# Effective hole mass, effective electron mass and band gap computed for crystals of space group P3m1 that contain sulfur

For 10 crystals of space group P3m1 that contain sulfur, the table gives the effective hole mass, effective electron mass and band gap as calculated in GPAW at the GLLB-SC level. These calculations start from structures relaxed with PBEsol. Mean atomic masses need no calculation of the kind above. They are read off the chemical formula.

```
crystal     hole mass (mₑ)  electron mass (mₑ)  mean atomic mass (u)  band gap (eV)
Zn2BeS3              0.477               0.250                 39.33          4.601
ScCuS2               0.556               0.774                 43.16          2.058
CaZn3S4              0.721               0.233                 45.56          3.555
Zn6SeS5              0.463               0.193                 52.63          2.917
Zn4SeS3              0.427               0.186                 54.58          2.900
MgZn3Se2S2           0.400               0.188                 55.31          3.140
MgZnCd2S4            0.603               0.210                 55.34          2.962
Mg3HgSeS3            0.521               0.245                 56.08          2.551
MgCd2S3              0.525               0.217                 57.55          3.111
Cd6Te3Se2S           0.212               0.096                103.94          0.801
```

Crystals with a larger effective hole mass mostly have a larger effective electron mass as well. MgZnCd2S4 and Zn2BeS3 go against this tendency. MgZnCd2S4 has the larger effective hole mass (0.603 mₑ against 0.477 mₑ), yet its effective electron mass is smaller: 0.210 mₑ against 0.250 mₑ. Of all entries, ScCuS2 has the largest effective electron mass (0.774 mₑ) and Cd6Te3Se2S the smallest effective electron mass (0.096 mₑ).